Table of distance to the site's neighbours, change in volume per atom and substitution energy for selenium-doped crystals

This table holds calculated distance to the site's neighbours, change in volume per atom and substitution energy for 15 selenium-doped crystals. I ran the calculations in MACE at the MACE-MPA-0 level.

| crystal | crystal structure | defect | mean distance to neighbours (Å) | change in volume (%) | substitution energy (eV) |
|---|---|---|---|---|---|
| NaNO2 | Imm2 | Se-doped, cell of 32 atoms | 1.71 | 3.10 | -0.17 |
| LiFeP | P4/nmm | Se-doped, cell of 24 atoms | 2.34 | 0.95 | 0.37 |
| PbO2 | Pa-3 | Se-doped, cell of 24 atoms | 2.72 | 5.85 | 2.45 |
| Al2CdS4 | spinel | Se-doped, cell of 28 atoms | 2.54 | 1.02 | 0.41 |
| Si2N2O | Cmc2_1 | Se-doped, cell of 60 atoms | 2.21 | 0.87 | 5.39 |
| Ga4SnSb2Te | I-42m | Se-doped, cell of 32 atoms | 2.64 | -1.08 | -0.17 |
| AlAgO2 | R-3m | Se-doped, cell of 52 atoms | 2.37 | 2.93 | 5.01 |
| AlGa3Sb4 | P3m1 | Se-doped, cell of 32 atoms | 2.66 | -0.60 | -0.33 |
| Ca2ZrHfS6 | R3 | Se-doped, cell of 30 atoms | 2.84 | 0.86 | 0.29 |
| ScAlN2 | P3m1 | Se-doped, cell of 36 atoms | 2.48 | 3.52 | 2.07 |
| Al2PN | P3m1 | Se-doped, cell of 36 atoms | 2.43 | 1.02 | -0.07 |
| Cs2BrCl | R-3m | Se-doped, cell of 28 atoms | 3.57 | 0.53 | 2.26 |
| Zr2N | P4_2/mnm | Se-doped, cell of 24 atoms | 2.52 | 5.39 | 3.13 |
| RbYSO | Pmm2 | Se-doped, cell of 32 atoms | 2.74 | 0.93 | 0.30 |
| SiB3 | Imma | Se-doped, cell of 64 atoms | 2.03 | 0.20 | -0.28 |

There is no clear tendency linking the change in volume per atom with the distance to the site's neighbours among these crystals. Of the crystals listed, Se-doped Cs2BrCl has the largest distance to the site's neighbours (3.57 Å) and Se-doped NaNO2 the smallest distance to the site's neighbours (1.71 Å). For the crystals that contain nitrogen, 5 in all, the distance to the site's neighbours averages 2.27 Å, while the others average 2.65 Å. For the neutral defects listed, the energies are relative to the pure elements, with which atoms are exchanged.